### Crystals of space group I-42d compared by Young's modulus, transverse speed of sound and lattice parameter a

The rows hold 20 crystals of space group I-42d. Their Young's modulus, transverse speed of sound and lattice parameter a are calculated values, obtained with PBEsol in GPAW.

```
crystal  Young's modulus (GPa)  transverse speed of sound (km/s)  a (Å)
Si2SnC                  172.31                             3.854  5.235
GaBAs2                  169.89                             3.600  5.279
BeGeAs2                 128.81                             3.295  5.392
AlCuSe2                  77.16                             2.459  5.569
CuBTe2                  114.42                             2.639  5.620
CdSiP2                  105.00                             3.183  5.642
Ga2SiSe                  84.94                             2.753  5.693
GeSe2                    28.11                             1.536  5.761
GaAgSe2                  49.74                             1.788  5.924
MgPbP2                   58.37                             2.180  5.945
MgGeAs2                  65.04                             2.442  5.974
GaCuTe2                  69.13                             2.103  5.988
AlCuTe2                  66.71                             2.185  5.998
ZnGeSb2                  71.53                             2.225  6.080
MgSnAs2                  56.67                             2.211  6.084
GaAuTe2                  54.96                             1.675  6.209
ZnSnSb2                  62.15                             2.049  6.259
AlAgTe2                  47.85                             1.810  6.273
ZnCdTe2                  49.82                             1.793  6.276
CdSnSb2                  49.31                             1.798  6.496
```

- The highest transverse speed of sound belongs to Si2SnC (3.854 km/s), and the lowest transverse speed of sound to GeSe2 (1.536 km/s).
- Crystals with a higher transverse speed of sound tend to have a higher Young's modulus.
- Exceptions exist. Take AlAgTe2: its transverse speed of sound, 1.810 km/s, is higher than that of GaAuTe2, 1.675 km/s. Yet its Young's modulus, 47.85 GPa, is lower than that of GaAuTe2, 54.96 GPa.
- Here too the tendency fails. The transverse speed of sound of MgSnAs2 (2.211 km/s) is higher than that of GaCuTe2 (2.103 km/s), but the Young's modulus of MgSnAs2 (56.67 GPa) is lower than that of GaCuTe2 (69.13 GPa).